Calculated minimum direct gaps of crystals of space group Cm

The minimum direct gaps given here for 8 crystals of space group Cm are results of HSE06 calculations run in VASP. Before these calculations, the structures were relaxed with PBEsol. Unlike the other columns, the mean atomic mass is not calculated but taken from the formula.

```
crystal,mean atomic mass (u),minimum direct gap (eV)
Sc2Sb2Te5Se,105.0,0.394
AlIn3As4,83.9,0.981
HfTa2PbSe8,114.9,1.146
AlIn3As2P2,72.9,1.403
K3Na3Cu6As4,54.2,1.524
Ti2SnPb3O9,65.3,3.948
ScAl2GaN4,28.1,4.561
LaYSc2O6,41.4,5.012
```

- Among these crystals, the minimum direct gap is largest for LaYSc2O6 (5.012 eV) and smallest for Sc2Sb2Te5Se (0.394 eV).
- In general, the mean atomic mass is lower where the minimum direct gap is larger.
- The tendency does not hold for HfTa2PbSe8 and Sc2Sb2Te5Se. Although HfTa2PbSe8 has a larger minimum direct gap, 1.146 eV against 0.394 eV, its mean atomic mass of 114.9 u is higher than the 105.0 u of Sc2Sb2Te5Se.
- For the 3 crystals that contain arsenic, the mean minimum direct gap is 1.303 eV, against 3.012 eV for the rest.